We used VASP with PW91 to calculate the density, volume per atom and minimum direct gap of 7 crystals that contain lead, and the table summarizes what came out. The mean atomic mass listed in the table is taken from the formula rather than from the calculations.

| crystal | structure | density (g/cm³) | volume per atom (Å³) | mean atomic mass (u) | minimum direct gap (eV) |
|---|---|---|---|---|---|
| HfTiPb2O6 | Pmm2 | 8.81 | 13.9 | 73.68 | 2.361 |
| PbO2 | rutile | 8.17 | 16.2 | 79.73 | 1.100 |
| ZrTiPb2O6 | P4mm | 7.60 | 14.2 | 64.95 | 2.894 |
| ZrPbSeO2 | P4/mmm | 7.05 | 19.3 | 81.88 | 1.154 |
| Pb2SO5 | C2/m | 6.71 | 16.3 | 65.81 | 3.264 |
| MgPbSe2 | R-3m | 6.38 | 25.3 | 97.36 | 0.915 |
| Cs2PbCl6 | Fm-3m | 3.60 | 35.1 | 76.19 | 1.418 |

On the whole, crystals with a higher density tend to have a smaller volume per atom, although the trend is not without exceptions. A counterexample is PbO2, whose density (8.17 g/cm³) is higher than that of ZrTiPb2O6 (7.60 g/cm³) but whose volume per atom (16.2 Å³) is larger than the value for ZrTiPb2O6 (14.2 Å³). That PbO2 is denser than ZrTiPb2O6 while having the larger volume per atom follows from the heavier atoms of PbO2, 79.73 u on average against 64.95 u, as density is mean atomic mass over volume per atom. The density is highest for HfTiPb2O6 (8.81 g/cm³) and lowest for Cs2PbCl6 (3.60 g/cm³).